## Table of electron affinity, ionisation energy and band gap for films with (11-20) faces

The table lists 12 films with (11-20) faces with their electron affinity, ionisation energy and band gap. All values were calculated with PBE+D3 in GPAW. These calculations start from structures relaxed with PBEsol.

| crystal | crystal structure | film | electron affinity (eV) | ionisation energy (eV) | band gap (eV) |
|---|---|---|---|---|---|
| SiC(11-20) | wurtzite | 6.2 Å, H-capped | 1.90 | 5.30 | 3.397 |
| Zn2TeSe(11-20) | P3m1 | 4.1 Å | 3.01 | 5.75 | 2.741 |
| AlInSbAs(11-20) | R3m | 4.3 Å | 3.46 | 4.97 | 1.510 |
| AlGaInP3(11-20) | P3m1 | 4.0 Å | 3.72 | 5.70 | 1.985 |
| Mg2ZnCdO4(11-20) | P3m1 | 5.0 Å | 3.82 | 5.64 | 1.819 |
| GaInBP3(11-20) | P3m1 | 3.7 Å | 3.85 | 5.50 | 1.649 |
| CdZnS2(11-20) | P3m1 | 5.9 Å | 3.86 | 6.15 | 2.290 |
| MgGeN2(11-20) | P3m1 | 9.6 Å | 3.92 | 4.80 | 0.876 |
| SnGeSiC(11-20) | P3m1 | 3.7 Å | 3.94 | 4.70 | 0.762 |
| GaAlSb2(11-20) | R3m | 8.7 Å | 4.04 | 4.70 | 0.652 |
| Mg2AsCl(11-20) | R3m | 8.7 Å | 4.38 | 5.29 | 0.913 |
| GaIn2P3(11-20) | P3m1 | 6.1 Å | 4.62 | 5.22 | 0.601 |

The largest electron affinity in the table belongs to GaIn2P3(11-20), at 4.62 eV. The smallest belongs to SiC(11-20), at 1.90 eV. The band gap and the electron affinity tend to move in opposite directions. Where the band gap is larger, the electron affinity is mostly smaller. CdZnS2(11-20) and AlInSbAs(11-20) form an exception. The band gap of CdZnS2(11-20) is 2.290 eV, against 1.510 eV for AlInSbAs(11-20). The electron affinity of CdZnS2(11-20) is 3.86 eV, which is larger than the 3.46 eV of AlInSbAs(11-20).